**Crystals of space group I-4: elastic constant C33 and Young's modulus**

The following table gives calculated values of elastic constant C33 and Young's modulus for 8 crystals of space group I-4. All calculations used r2SCAN and were run in GPAW.

```
crystal     C33 (GPa)  Young's modulus (GPa)
In2CdTe4           39                     36
In2CdS4            47                     42
Be2SiGeP4         171                    174
In4SeC2S          113                    101
LiGaHg2Te4         46                     38
In2CdSe4           44                     40
ZnAg2SiS4          79                     56
GaAgHg2Te4         55                     41
```

The Young's modulus is highest for Be2SiGeP4 and lowest for In2CdTe4, at 174 GPa and 36 GPa respectively. The elastic constant C33 and the Young's modulus tend to rise together: where the elastic constant C33 is higher, the Young's modulus is usually higher too. An exception: LiGaHg2Te4 has a higher elastic constant C33 than In2CdSe4 (46 GPa and 44 GPa), but the Young's modulus of LiGaHg2Te4, 38 GPa, is lower than that of In2CdSe4, 40 GPa. In the series In2CdS4 42 GPa, In2CdSe4 40 GPa, In2CdTe4 36 GPa, one element moves down a group of the periodic table, and the Young's modulus falls at each step. The 3 crystals that contain tellurium have a mean Young's modulus of 38 GPa. The others have a mean of 83 GPa.